Table of minimum optical phonon frequency, formation energy and density of states near the Fermi level for crystals that contain platinum

For 6 crystals that contain platinum, the minimum optical phonon frequency, formation energy and density of states near the Fermi level were calculated with PBE using CP2K and are given below.

| crystal | min. optical phonon at Γ (cm⁻¹) | formation energy (eV/atom) | DOS within 0.2 eV of the Fermi level (states/eV per atom) |
|---|---|---|---|
| PtWGe2 (Heusler) | 122.1 | 0.214 | 0.3 |
| PtPb (NiAs type) | 70.1 | -0.208 | 0.5 |
| PtGe (Pnma) | 42.6 | -0.447 | 0.3 |
| Pt2SiGe (Pmn2_1) | 30.8 | -0.539 | 0.2 |
| Al6Co2Pt (Immm) | 92.9 | -0.446 | 0.6 |
| TiCoPtRu (Pmmm) | 129.0 | -0.486 | 1.0 |

Of the crystals listed, TiCoPtRu has the highest minimum optical phonon frequency (129.0 cm⁻¹) and Pt2SiGe the lowest (30.8 cm⁻¹). The minimum optical phonon frequency and the density of states near the Fermi level tend to rise together: a higher minimum optical phonon frequency usually comes with a higher density of states near the Fermi level. The tendency fails for PtWGe2 and PtPb. Although PtWGe2 has the higher minimum optical phonon frequency, 122.1 cm⁻¹ against 70.1 cm⁻¹, its density of states near the Fermi level of 0.3 states/eV per atom is lower than the 0.5 states/eV per atom of PtPb.